The maximum gap near the Fermi level, distance to the site's neighbours and change in volume per atom in this table came from r2SCAN calculations run in VASP, one for each of the 13 point defects in crystals that contain tellurium.

```
crystal     crystal structure                      defect  max. gap near the Fermi level (eV)  mean distance to neighbours (Å)  change in volume (%)
Cd3Hg2Te5               I-4m2                      20% As                                0.26                           2.6396                −4.745
Mg2InAgTe4              I-42m  Ga-doped, cell of 32 atoms                                1.64                           2.6528                −1.270
InTe                   I4/mcm  Al-doped, cell of 32 atoms                                0.21                           2.6601                −0.714
CdPbTeS                   R3m  Al-doped, cell of 28 atoms                                0.87                           2.7880                −0.554
Mg3Te2Se                I-4m2                    6.67% Mn                                2.58                           2.6623                −0.318
Cd4TeS3                 P-43m   P-doped, cell of 32 atoms                                0.93                           2.5174                −0.098
VAg3Te4                 P-43m                    6.25% Bi                                0.42                           2.7658                 0.088
Cd2TeSe                   R3m  Hg-doped, cell of 28 atoms                                0.55                           2.7763                 0.116
GaCuTe2                 I-42d  Sb-doped, cell of 32 atoms                                0.63                           2.5697                 0.128
GeSn2Te2Se               P3m1  Tl-doped, cell of 24 atoms                                0.40                           3.0907                 0.267
Cd6Te2Se3S               P3m1  Br-doped, cell of 36 atoms                                0.37                           2.9379                 0.790
CdTe              zinc blende  In-doped, cell of 32 atoms                                0.95                           2.9562                 1.258
HfCu2Te3                 C2/m  Ag-doped, cell of 24 atoms                                0.29                           2.8590                 1.506
```

We looked for a link between distance to the site's neighbours and maximum gap near the Fermi level and, for these crystals, did not find a clear one. Mg3Te2Se with 6.67% Mn stood out with the largest maximum gap near the Fermi level of the set, 2.58 eV, and Al-doped InTe with the smallest maximum gap near the Fermi level, 0.21 eV.